**Calculated exciton binding energy and refractive index at 589 nm with excitons for a set of crystals that contain oxygen**

The table below collects the exciton binding energy and refractive index at 589 nm with excitons of 18 crystals that contain oxygen, all of which were calculated at the G0W0+BSE level with VASP. The geometries entering these calculations stem from an earlier relaxation with r2SCAN.

```
crystal             binding energy of the lowest direct exciton (eV)  refractive index at 589 nm, with excitons
ZrSiO4 (I4_1/amd)                                              0.918                                       1.99
Ba2ScTaO6 (Fm-3m)                                              0.480                                       2.19
Al2O3 (Cmc2_1)                                                 0.936                                       1.59
ZrAl2PbO6 (R32)                                                0.545                                       2.31
BaCaScTaO6 (F-43m)                                             0.470                                       2.15
SrHfO3 (I4/mcm)                                                0.628                                       1.98
HfO2 (Pca2_1)                                                  0.577                                       2.24
GeO2 (Fd-3m)                                                   1.103                                       1.52
HfSiO4 (F-43m)                                                 1.239                                       1.58
SrO2 (Cmcm)                                                    2.523                                       1.66
SrTiO3 (R3c)                                                   0.435                                       2.35
ZnO2 (Pa-3)                                                    1.239                                       1.83
TiO2 (Fd-3m)                                                   1.030                                       1.83
HfO2 (P4_2/nmc)                                                0.514                                       2.15
Zr2SiGeO8 (I-4m2)                                              0.874                                       2.02
Ca3ZrHfO7 (I4mm)                                               0.552                                       1.97
Ti3GeO8 (P-4m2)                                                1.431                                       1.73
WSnO5 (C2)                                                     0.724                                       2.22
```

The exciton binding energy spans the range from 0.435 eV for SrTiO3 to 2.523 eV for SrO2. Taken together, the entries show the exciton binding energy falling as the refractive index at 589 nm with excitons grows in most cases, so that a higher refractive index at 589 nm with excitons mostly goes with a smaller exciton binding energy. One departure from the trend concerns HfO2 (Pca2_1) and BaCaScTaO6. Although the refractive index at 589 nm with excitons of HfO2 (Pca2_1) is higher, at 2.24 compared with 2.15, its exciton binding energy is larger, 0.577 eV against 0.470 eV.